The following table summarizes calculated minimum direct gaps for 8 crystals that contain oxygen. The calculations employed LDA as implemented in Quantum ESPRESSO 7.5. All calculations were performed on structures previously relaxed at the PBEsol level. The mean atomic mass requires no calculation and is obtained from the chemical formula.

```
crystal     structure  mean atomic mass (u)  minimum direct gap (eV)
SiO2       P2_12_12_1                    20                    5.387
La2Zr2O7        Fd-3m                    52                    3.836
Ba2CaWO6        Fm-3m                    59                    2.805
YTaO4           P-4m2                    56                    2.803
AlInO3       P6_3/mmc                    38                    2.606
ZrSnPb2O6          Cm                    72                    2.514
SnSiO4           Cmmm                    35                    2.079
HfSn3O8         I-42m                    55                    1.887
```

Within this table, no clear relation between the mean atomic mass and the minimum direct gap is apparent. The minimum direct gap ranges from 1.887 eV for HfSn3O8 to 5.387 eV for SiO2. Separating the 3 crystals that contain tin from the rest gives mean minimum direct gap values of 2.160 eV and 3.487 eV, respectively.